Below are 12 sheets that contain selenium. For each one the layer spacing, minimum direct gap and energy above the bulk were calculated with PBEsol+D3, using SIESTA 5.4.2.

```
crystal	form	layer spacing (Å)	minimum direct gap (eV)	energy above the bulk (J/m²)
BiSbSe3	2 layers	9.2810	0.42	0.56
Bi2Sb2Te3Se3	2 layers	9.6805	0.51	0.52
ZnBi2Se4	2 layers	12.2835	0.53	0.54
Ga2TeSe	3 layers	8.0309	0.65	0.41
ZnSnSe2	2 layers	7.6304	0.80	0.61
Sb2Se3	2 layers	5.8929	0.86	0.69
InSe	3 layers	8.2431	0.90	0.40
In2TeSe	2 layers	8.4868	0.92	0.38
SnSe2	2 layers	5.8761	0.93	0.42
In3Se2S	2 layers	8.0914	1.25	0.42
Ga4SeS3	2 layers	7.6646	1.99	0.39
Al2SeS	3 layers	7.9775	2.37	0.32
```

The minimum direct gap ranges from 0.42 eV for BiSbSe3 to 2.37 eV for Al2SeS. As a rule, the energy above the bulk is lower in the crystals whose minimum direct gap is larger. The rule is not strict. Sb2Se3 has a larger minimum direct gap than Bi2Sb2Te3Se3 (0.86 eV against 0.51 eV). Yet its energy above the bulk is higher: 0.69 J/m² against 0.52 J/m². In3Se2S and InSe give a second exception. In3Se2S has the larger minimum direct gap, 1.25 eV against 0.90 eV. Yet its energy above the bulk is higher, at 0.42 J/m² against 0.40 J/m² for InSe. 3 crystals in the table contain sulfur. Their mean minimum direct gap is 1.87 eV. The other crystals have a mean minimum direct gap of 0.72 eV.